SevenNet-l3i5 calculations in SevenNet gave the maximum zone-centre phonon frequency without LO shift, mean nearest-neighbour distance and formation energy listed here for 9 crystals that contain titanium.

| crystal | structure | max. phonon at Γ, no LO shift (cm⁻¹) | mean nearest-neighbour distance (Å) | formation energy (eV/atom) |
|---|---|---|---|---|
| TiTa2CrW2 | C2/m | 314 | 2.71 | -0.106 |
| TiFeSb4 | I422 | 234 | 2.83 | -0.110 |
| ZrTiPb2O6 | Cm | 680 | 2.03 | -2.368 |
| SrHfTi2O6 | R32 | 550 | 2.02 | -2.937 |
| Ca2ZrTiO6 | I4/m | 806 | 2.08 | -3.145 |
| TiMoN2 | P6_3/mmc | 558 | 2.16 | -0.953 |
| TiIr3O8 | C2/m | 708 | 1.98 | -1.307 |
| TiIrSi4 | Amm2 | 400 | 2.45 | -0.438 |
| Ti2N2O | I4/mmm | 693 | 1.90 | -1.965 |

- In most pairs of crystals, the one with the larger mean nearest-neighbour distance had the lower maximum zone-centre phonon frequency without LO shift.
- The comparison of Ca2ZrTiO6 with SrHfTi2O6 ran the other way. With 2.08 Å against 2.02 Å, Ca2ZrTiO6 had the larger mean nearest-neighbour distance, yet its maximum zone-centre phonon frequency without LO shift of 806 cm⁻¹ was higher than the 550 cm⁻¹ of SrHfTi2O6.
- Averaged over the 5 crystals that contain oxygen, the maximum zone-centre phonon frequency without LO shift was 687 cm⁻¹. For the rest it was 376 cm⁻¹.